Values of maximum zone-centre phonon frequency without LO shift and lattice parameter a for crystals of the CsCl type

The table below lists the maximum zone-centre phonon frequency without LO shift and lattice parameter a of 15 crystals of the CsCl type, calculated with MACE-MPA-0 in MACE.

| crystal | max. phonon at Γ, no LO shift (cm⁻¹) | a (Å) |
|---|---|---|
| SrHg | 75.55 | 4.03 |
| BaCd | 78.44 | 4.25 |
| SrCd | 90.51 | 4.08 |
| ErCd | 95.17 | 3.71 |
| NiMo | 123.16 | 3.00 |
| ZnAu | 124.60 | 3.19 |
| CaCd | 130.54 | 3.85 |
| MgCd | 161.14 | 3.50 |
| ScV | 175.82 | 3.39 |
| CoRh | 177.58 | 2.96 |
| CoRu | 177.82 | 2.93 |
| CuPd | 196.60 | 3.02 |
| FeCo | 222.88 | 2.86 |
| VMn | 233.07 | 2.88 |
| CoSi | 296.48 | 2.75 |

Values of the maximum zone-centre phonon frequency without LO shift extend from 296.48 cm⁻¹ in the case of CoSi to 75.55 cm⁻¹ in the case of SrHg. Across the table, the lattice parameter a is usually smaller where the maximum zone-centre phonon frequency without LO shift is higher. Against this tendency, the lattice parameter a of MgCd is larger than that of NiMo, 3.50 Å as opposed to 3.00 Å, even though MgCd has the higher maximum zone-centre phonon frequency without LO shift of the two (161.14 cm⁻¹ as opposed to 123.16 cm⁻¹). Along MgCd 161.14 cm⁻¹, CaCd 130.54 cm⁻¹, SrCd 90.51 cm⁻¹, BaCd 78.44 cm⁻¹, where a single element is exchanged for the one below it in the periodic table, every step brings a decrease in maximum zone-centre phonon frequency without LO shift.